**Table of band gap on the k-point mesh and maximum atomic spin moment for crystals that contain sodium**

Using VASP and PBE+U, we obtained the band gap on the k-point mesh and maximum atomic spin moment of 13 crystals that contain sodium, listed in the table that follows. A gap below 0.1 eV counts as zero.

| crystal | structure | gap on the k-point mesh (eV) | max. spin moment of an atom (μB) |
|---|---|---|---|
| NaMn2F6 | P321 | 0.30 | 4.6 |
| NaMnSnO4 | Cmcm | 0.00 | 3.9 |
| NaMgVO4 | Cmcm | 3.63 | 0.0 |
| NaLaCo2F8 | I422 | 3.06 | 2.8 |
| Na2V2NiO7 | P1 | 3.07 | 1.8 |
| BaNa2V2O7 | Cmcm | 0.41 | 0.0 |
| Rb3NaCo2F8 | P-3m1 | 3.44 | 2.7 |
| NaSrNiF6 | P-31c | 2.56 | 2.3 |
| Na5Mn4FeO10 | R-3m | 0.00 | 4.3 |
| Na3Ni2SbO6 | C2/m | 2.36 | 1.8 |
| NaCoSiO4 | Pnma | 1.30 | 3.1 |
| Na2MnZnF7 | Imma | 1.28 | 3.8 |
| NaMnNiF6 | C2/c | 1.24 | 3.9 |

Crystals with a larger maximum atomic spin moment tend to have a smaller band gap on the k-point mesh, though not necessarily without exceptions. One exception is given by NaLaCo2F8 and BaNa2V2O7: the maximum atomic spin moment is larger for NaLaCo2F8 (2.8 μB) than for BaNa2V2O7 (0.0 μB), while the band gap on the k-point mesh is larger for NaLaCo2F8 (3.06 eV) than for BaNa2V2O7 (0.41 eV).